This table covers 8 crystals of space group C2/m. Their maximum zone-centre phonon frequency without LO shift, band gap and Young's modulus were obtained from calculations with PBEsol in the unnamed code.

\begin{tabular}{lrrr}
\hline
crystal & max. phonon at Γ, no LO shift (cm⁻¹) & band gap (eV) & Young's modulus (GPa) \\
\hline
Al3Cu & 359.76 & 0.0 & 106.8 \\
ScIn2Cu3O6 & 665.06 & 1.1 & 103.7 \\
GeSn & 162.56 & 0.0 & 69.5 \\
MgNb2O6 & 853.82 & 3.9 & 123.0 \\
HfTi2Nb3N6 & 614.45 & 0.0 & 418.1 \\
Y3Sc2InN6 & 587.83 & 0.6 & 291.3 \\
In2BiSbTe4 & 122.51 & 0.0 & 62.6 \\
Sn5PbTe6 & 119.17 & 0.0 & 73.8 \\
\hline
\end{tabular}

Among the crystals listed, HfTi2Nb3N6 has the highest Young's modulus, at 418.1 GPa, and In2BiSbTe4 the lowest Young's modulus, at 62.6 GPa. A higher Young's modulus tends to go with a higher maximum zone-centre phonon frequency without LO shift, although not in every case. One departure from the trend concerns HfTi2Nb3N6 and MgNb2O6. The Young's modulus is 418.1 GPa for HfTi2Nb3N6 and 123.0 GPa for MgNb2O6, while the maximum zone-centre phonon frequency without LO shift is 614.45 cm⁻¹ and 853.82 cm⁻¹ respectively, so the maximum zone-centre phonon frequency without LO shift of HfTi2Nb3N6 is lower. The band gaps from PBEsol are, as a rule, lower than measured band gaps.